For 10 lithium interstitials, the maximum gap near the Fermi level and defect formation energy were calculated with PBE using Quantum ESPRESSO. The results are given below.

```
crystal     crystal structure                             defect  max. gap near the Fermi level (eV)  defect formation energy (eV)
YN                  rock salt  Li interstitial, cell of 33 atoms                               0.239                           2.0
GaInP2                    R3m  Li interstitial, cell of 29 atoms                               0.605                           0.1
TiPtSi           half-Heusler  Li interstitial, cell of 25 atoms                               0.915                           0.3
LaCrO3                   R-3c  Li interstitial, cell of 31 atoms                               1.393                           2.6
MgCdSn2O6                  R3  Li interstitial, cell of 41 atoms                               1.599                          -0.6
MnF2                 P4_2/mnm  Li interstitial, cell of 25 atoms                               1.852                           0.4
Li16Nb2N8O                R-3  Li interstitial, cell of 28 atoms                               3.192                           2.4
Si3N4                  P6_3/m  Li interstitial, cell of 29 atoms                               4.273                           2.2
SiO2                   Pna2_1  Li interstitial, cell of 25 atoms                               5.254                           1.5
Na5LiF6                 P-3m1  Li interstitial, cell of 37 atoms                               5.785                           1.9
```

Of the crystals listed, the Li interstitial in Na5LiF6 has the largest maximum gap near the Fermi level (5.785 eV) and the Li interstitial in YN the smallest maximum gap near the Fermi level (0.239 eV). In these data, the defect formation energy gives no clear indication of the maximum gap near the Fermi level.